# Calculated shear modulus, elastic constant C12 and formation energy for crystals of space group P4/mmm

For 14 crystals of space group P4/mmm, the shear modulus, elastic constant C12 and formation energy were calculated with PW91 in SIESTA 5.4.2 and are given in the table.

| crystal | shear modulus (GPa) | C12 (GPa) | formation energy (eV/atom) |
|---|---|---|---|
| TaNbC2 | 230 | 228.6 | -0.6855 |
| TaVC2 | 218 | 213.6 | -0.5875 |
| ScInN2 | 113 | 64.7 | -0.9652 |
| Al2NiRu | 104 | 132.8 | -0.7100 |
| Al2NiRh | 80 | 136.6 | -0.8613 |
| Sr2NbSnO6 | 73 | 38.5 | -2.5934 |
| Ba2SnPbO6 | 73 | 53.1 | -2.0444 |
| Ta2Cu | 51 | 141.3 | 0.7012 |
| GaH2F | 39 | 11.2 | -0.7365 |
| Sc2PCl3 | 35 | 25.8 | -1.6939 |
| ScH2F | 28 | 4.0 | -1.5693 |
| LaZnPt2 | 27 | 91.0 | -0.6989 |
| InH2F | 26 | 11.0 | -0.6841 |
| LiLaAg2 | 18 | 20.0 | -0.1263 |

- The shear modulus mostly increases along with the elastic constant C12.
- Ta2Cu does not follow this tendency. Compared with ScInN2, it has the higher elastic constant C12 (141.3 GPa against 64.7 GPa), but the lower shear modulus (51 GPa against 113 GPa).
- The mean elastic constant C12 is 194.5 GPa for the 3 crystals that contain tantalum and 53.5 GPa for all others in the table.